Summary of volume per atom, density and formation energy in crystals of space group I-42m

This table covers 16 crystals of space group I-42m. Their volume per atom, density and formation energy were calculated in GPAW at the LDA level. Unlike the other columns, the mean atomic mass follows directly from the formula.

| crystal | volume per atom (Å³) | density (g/cm³) | formation energy (eV/atom) | mean atomic mass (u) |
|---|---|---|---|---|
| Cu2SiO4 | 10.7 | 4.9 | -1.5997 | 31.3 |
| Ga4Fe2WMoGe4 | 15.2 | 8.7 | -0.0325 | 80.1 |
| Mg2GaAgS4 | 21.2 | 3.5 | -1.0517 | 44.3 |
| Mg2AlCuTe4 | 29.0 | 4.7 | -0.5519 | 81.2 |
| ZnCu2GeSe4 | 20.7 | 5.8 | -0.3382 | 72.6 |
| ZnCu2SiTe4 | 25.1 | 6.1 | -0.1457 | 91.4 |
| LuYAl2O6 | 9.6 | 7.1 | -3.6432 | 41.4 |
| ZnAg2SnS4 | 21.5 | 5.1 | -0.4446 | 66.0 |
| ZnCu2GeTe4 | 25.6 | 6.3 | -0.1459 | 96.9 |
| Cu2HgSiSe4 | 21.5 | 6.5 | -0.2859 | 84.0 |
| ZnCu2GeS4 | 17.7 | 4.6 | -0.5740 | 49.2 |
| Cu2ZnSnS4 | 18.8 | 4.9 | -0.5738 | 54.9 |
| Li2ZnSnS4 | 20.0 | 3.4 | -0.9832 | 40.8 |
| Mg2AlCuSe4 | 22.9 | 4.1 | -0.9135 | 56.9 |
| LaLuAl2O6 | 10.1 | 7.6 | -3.6333 | 46.4 |
| ScIn3Te4 | 29.1 | 6.4 | -0.4507 | 112.5 |

Of all entries, ScIn3Te4 has the largest volume per atom, at 29.1 Å³, and LuYAl2O6 the smallest, at 9.6 Å³. On the whole, entries whose volume per atom is larger also show a higher mean atomic mass. Mg2GaAgS4 runs against this trend: its volume per atom is larger than that of Ga4Fe2WMoGe4 (21.2 Å³ against 15.2 Å³), yet its mean atomic mass, at 44.3 u, is lower than the 80.1 u of Ga4Fe2WMoGe4.